**Calculated mean nearest-neighbour distance and maximum zone-centre phonon frequency without LO shift for crystals that contain silicon**

This table collects calculated mean nearest-neighbour distance and maximum zone-centre phonon frequency without LO shift for 17 crystals that contain silicon. The calculations used rigid-ion Morse and were carried out in LAMMPS 22 Jul 2025. Mean atomic masses are taken from the chemical formulas, not from the calculations.

| crystal | structure | mean nearest-neighbour distance (Å) | max. phonon at Γ, no LO shift (cm⁻¹) | mean atomic mass (u) |
|---|---|---|---|---|
| SiSn3O8 | C2 | 1.88 | 843.81 | 43 |
| SnSiO4 | P321 | 1.73 | 1046.26 | 35 |
| SiGe2SnO8 | Pmmm | 1.87 | 988.83 | 35 |
| SiGe2SnO8 | P2/m | 1.86 | 956.88 | 35 |
| ZrSi2SnO8 | Immm | 1.84 | 1010.22 | 33 |
| ZrSiO4 | I4_1/amd | 1.68 | 1050.33 | 31 |
| ZrSi2GeO8 | P2/m | 1.82 | 993.45 | 29 |
| ZnSiO3 | Imm2 | 1.82 | 971.52 | 28 |
| Si3Ge2O10 | Imm2 | 1.63 | 1039.32 | 26 |
| Sc2TiSiO7 | Cm | 1.75 | 1001.30 | 25 |
| TiSiO4 | I4_1md | 1.84 | 982.58 | 23 |
| TiSiO4 | P321 | 1.68 | 1064.23 | 23 |
| TiSiO4 | Pmma | 1.66 | 1058.49 | 23 |
| TiSiO4 | Ima2 | 1.66 | 1017.32 | 23 |
| TiSiO4 | F222 | 1.66 | 1057.99 | 23 |
| MgSiO3 | Imm2 | 1.82 | 954.10 | 20 |
| SiO2 | P6_422 | 1.60 | 1076.87 | 20 |

The maximum zone-centre phonon frequency without LO shift ranges from 843.81 cm⁻¹ for SiSn3O8 to 1076.87 cm⁻¹ for SiO2. Crystals with a larger mean nearest-neighbour distance tend to have a lower maximum zone-centre phonon frequency without LO shift, though not without exception. Compare TiSiO4 (P321) and Si3Ge2O10: the mean nearest-neighbour distance is 1.68 Å for TiSiO4 (P321) and 1.63 Å for Si3Ge2O10, so TiSiO4 (P321) has the larger mean nearest-neighbour distance. Its maximum zone-centre phonon frequency without LO shift is nevertheless higher, at 1064.23 cm⁻¹ against 1039.32 cm⁻¹.